### Table of minimum optical phonon frequency and Poisson's ratio for crystals that contain phosphorus

The minimum optical phonon frequency and Poisson's ratio shown here for 12 crystals that contain phosphorus come from PET-MAD-S 1.6 calculations run in UPET.

```
crystal      structure  min. optical phonon at Γ (cm⁻¹)  Poisson's ratio
ScAlP2            P3m1                               76            0.390
Al3P2N            Imm2                              169            0.249
InBSbP            P3m1                               68            0.270
In3BAs2P2           Cm                               48            0.324
AlGaInP3          I4mm                               55            0.264
Ga3In2P5           R3m                               45            0.262
Al2GaSb2P         Imm2                               67            0.257
Ga2In2SbP3          Pm                               39            0.276
KTiPBr2          P-6m2                               78            0.359
Ga8Sb2As3P3         Pm                               49            0.234
Ga5SbAs2P2        Imm2                               57            0.236
Hg2GeSnBi3P         P1                               17            0.344
```

Among these, ScAlP2 has the highest Poisson's ratio (0.390) and Ga8Sb2As3P3 has the lowest Poisson's ratio (0.234). Sorting by minimum optical phonon frequency doesn't bring the Poisson's ratio into any clear order here. The 6 crystals that contain gallium have a mean Poisson's ratio of 0.255, the others one of 0.323. Some of these crystals exist only on paper, and calculations of this kind can't say whether all of them can be made.